The table lists the Young's modulus, basal-plane lattice thermal conductivity at 300 K, Debye temperature and elastic constant C12 of 8 crystals of space group R-3m, calculated with PET-OMAD-S in UPET 0.3.1.

```
crystal,Young's modulus (GPa),basal-plane lattice thermal conductivity at 300 K (W/(m K)),elastic Debye temperature (K),C12 (GPa)
GaAlN2,396,17.2,834.03,134
CsBiTe2,30,1.2,133.43,10
CsInS2,54,1.8,230.06,36
Sc2GaIn2N5,233,6.9,540.74,137
YScAl2N4,312,10.1,768.31,134
CsYSe2,58,2.9,226.16,19
YTlTe2,51,1.2,176.59,18
ScAl2InN4,346,12.8,767.55,144
```

A higher Young's modulus is, in most cases, accompanied by a higher basal-plane lattice thermal conductivity at 300 K. Averaged over the 3 crystals that contain aluminium, the basal-plane lattice thermal conductivity at 300 K is 13.4 W/(m K), against 2.8 W/(m K) for the other crystals.